**Elastic constant C33, elastic constant C11 and Fermi velocity of crystals of space group P6/mmm**

We calculated the elastic constant C33, elastic constant C11 and Fermi velocity of 9 crystals of space group P6/mmm with PBEsol, using VASP 6.6.1, and collected the results in the table.

\begin{tabular}{lrrr}
\hline
crystal & C33 (GPa) & C11 (GPa) & mean Fermi velocity (×10⁵ m/s) \\
\hline
ThZn2 & 88 & 165.5 & 3.64 \\
VB2 & 511 & 713.7 & 5.01 \\
ThNi2 & 146 & 159.8 & 2.90 \\
MgCu2 & 124 & 183.8 & 10.30 \\
HfAl2 & 203 & 187.1 & 5.89 \\
ScC2 & 338 & 567.6 & 6.51 \\
ThCu2 & 122 & 178.2 & 4.19 \\
VGa2 & 285 & 152.3 & 2.80 \\
YB2 & 349 & 382.3 & 6.01 \\
\hline
\end{tabular}

In most cases a crystal with a higher elastic constant C11 than another also has a higher Fermi velocity. MgCu2 and VB2 break the rule: VB2 has a higher elastic constant C11 (713.7 GPa against 183.8 GPa) and still a lower Fermi velocity (5.01 ×10⁵ m/s against 10.30 ×10⁵ m/s). The highest Fermi velocity in the table belongs to MgCu2 (10.30 ×10⁵ m/s), the lowest to VGa2 (2.80 ×10⁵ m/s).